Below are the calculated elastic constant C44, formation energy, shear modulus and elastic constant C13 of 10 crystals of space group R3m that contain selenium. All values were obtained with PET-MAD-S 1.6 in UPET 0.3.1.

```
crystal       C44 (GPa)  formation energy (eV/atom)  shear modulus (GPa)  C13 (GPa)
Cd2Hg6Te6SeS        8.9                       -0.31                11.68      27.89
Cd4Hg3Te6Se         9.6                       -0.44                11.38      27.08
Cd2Hg5Se7          11.2                       -0.40                13.10      32.99
GaInSe2            11.2                       -0.45                15.87       9.46
CuPb4Se4S4         13.8                       -0.21                14.95      28.31
Mg2BeCd4Se7        16.3                       -0.94                17.36      33.92
Hf4Te3SeS4         20.8                       -1.46                24.24      20.09
Zn5Te4Se           22.1                       -0.63                24.85      27.42
Sn4SeS7            25.2                       -0.51                27.74      22.20
MgPb3Te2Se2        29.4                       -0.72                20.65      32.75
```

In most cases, a higher formation energy goes with a lower shear modulus. CuPb4Se4S4 and Cd4Hg3Te6Se run against this tendency: CuPb4Se4S4 has the higher formation energy (-0.21 eV/atom against -0.44 eV/atom), yet its shear modulus is higher (14.95 GPa against 11.38 GPa). One more deviation occurs between Sn4SeS7 and Mg2BeCd4Se7. Despite the higher formation energy of Sn4SeS7 (-0.51 eV/atom, compared with -0.94 eV/atom for Mg2BeCd4Se7), its shear modulus is higher: 27.74 GPa against 17.36 GPa. The mean formation energy is -0.38 eV/atom among the 3 crystals that contain mercury and -0.70 eV/atom among the others. At -0.21 eV/atom, the formation energy of CuPb4Se4S4 is the highest in the set. That of Hf4Te3SeS4, -1.46 eV/atom, is the lowest.

Whether every crystal listed here can be synthesized is not shown by calculations of this kind. Some are known only as hypothetical structures.